For 8 point defects in crystals that contain carbon, the distance to the site's neighbours, density of states near the Fermi level and substitution energy were calculated with r2SCAN using the unnamed code, and the results are collected in the following table.

```
crystal     crystal structure                      defect  mean distance to neighbours (Å)  DOS within 0.4 eV of the Fermi level (states/eV per atom)  substitution energy (eV)
Hf2CN                    C2/m  Mo-doped, cell of 32 atoms                            2.324                                                      0.198                      2.93
Ti4TaAl2C3                R3m  Cl-doped, cell of 40 atoms                            2.290                                                      0.359                      1.53
Cr23C6                  Fm-3m   N-doped, cell of 29 atoms                            2.078                                                      0.796                     -0.24
Ti2AlC               P6_3/mmc   O-doped, cell of 32 atoms                            2.110                                                      0.391                     -3.52
Zr5Al2C3                 R-3m  Ti-doped, cell of 30 atoms                            2.172                                                      0.311                      0.18
TaMoC2                  P-6m2   O-doped, cell of 48 atoms                            2.258                                                      0.435                     -3.94
Zr2Ta5C7                 R-3m   F-doped, cell of 42 atoms                            2.503                                                      0.256                     -2.49
TiTaC2                   Pmmn   W-doped, cell of 32 atoms                            2.203                                                      0.281                      2.22
```

The largest distance to the site's neighbours in the table belongs to F-doped Zr2Ta5C7 (2.503 Å), while N-doped Cr23C6 has the smallest (2.078 Å). As a rule, though not without exceptions, the crystals whose distance to the site's neighbours is larger are those whose density of states near the Fermi level is lower. The comparison of Cl-doped Ti4TaAl2C3 with W-doped TiTaC2 runs against this pattern. Although Cl-doped Ti4TaAl2C3 has a larger distance to the site's neighbours (2.290 Å versus 2.203 Å), its density of states near the Fermi level of 0.359 states/eV per atom is higher than that of W-doped TiTaC2 (0.281 states/eV per atom). The mean distance to the site's neighbours is 2.313 Å among the 4 crystals that contain tantalum and 2.171 Å among those that do not.

Defect energies here refer to neutral defects and to atoms exchanged with the pure elements.